This table contains 14 point defects in crystals that contain silicon and their density of states near the Fermi level, substitution energy, distance to the site's neighbours and change in volume per atom, each calculated with HSE06 in the unnamed code.

```
crystal     crystal structure                      defect  DOS within 0.4 eV of the Fermi level (states/eV per atom)  substitution energy (eV)  mean distance to neighbours (Å)  change in volume (%)
TiSi                     Pnma  Cd-doped, cell of 32 atoms                                                      0.336                     2.950                            2.683                   2.2
PtSi                     Pnma  Fe-doped, cell of 32 atoms                                                      0.195                     1.480                            2.562                  -1.7
Y5Si3                P6_3/mcm  Al-doped, cell of 32 atoms                                                      0.437                     1.190                            3.228                   1.0
CoSi2                fluorite  Pt-doped, cell of 24 atoms                                                      0.262                     1.048                            2.359                   1.8
TiTa2Si2               P4/mbm  Al-doped, cell of 30 atoms                                                      0.215                     0.947                            2.628                   0.6
Ti10Si3Ge3              P-62m  Ga-doped, cell of 32 atoms                                                      0.422                     0.924                            2.753                   0.6
Si4GeC2                   R3m  Al-doped, cell of 42 atoms                                                      0.146                     0.788                            2.317                  -0.1
HfNi2Si2               I4/mmm  Ge-doped, cell of 45 atoms                                                      0.338                     0.684                            2.314                   0.5
Pt2Si3               P6_3/mmc  As-doped, cell of 40 atoms                                                      0.239                     0.572                            2.671                   0.6
Ta2Si                  I4/mcm  Pt-doped, cell of 24 atoms                                                      0.430                     0.276                            2.643                   1.4
Zr5Si3               P6_3/mcm  Ta-doped, cell of 32 atoms                                                      0.376                     0.260                            2.765                  -0.9
Nb3Si                   Pm-3n  Sb-doped, cell of 32 atoms                                                      0.839                     0.155                            2.930                   1.5
Hf3Si2                 P4/mbm  As-doped, cell of 30 atoms                                                      0.486                    -0.479                            2.764                   0.1
Nb2Si3C5                 P3m1   N-doped, cell of 40 atoms                                                      0.227                    -1.924                            1.962                  -0.4
```

Of the crystals listed, Sb-doped Nb3Si has the highest density of states near the Fermi level (0.839 states/eV per atom) and Al-doped Si4GeC2 the lowest density of states near the Fermi level (0.146 states/eV per atom). Where the density of states near the Fermi level is higher, the distance to the site's neighbours is usually larger as well. Ge-doped HfNi2Si2 and Al-doped TiTa2Si2 run against this tendency: Ge-doped HfNi2Si2 has the higher density of states near the Fermi level (0.338 states/eV per atom against 0.215 states/eV per atom), yet its distance to the site's neighbours is smaller (2.314 Å against 2.628 Å). Likewise, Pt-doped Ta2Si has a higher density of states near the Fermi level than Cd-doped TiSi (0.430 states/eV per atom and 0.336 states/eV per atom, respectively), while the distance to the site's neighbours of Pt-doped Ta2Si (2.643 Å) is smaller than that of Cd-doped TiSi (2.683 Å).

The defect energies refer to neutral defects and to exchange of atoms with the pure elements.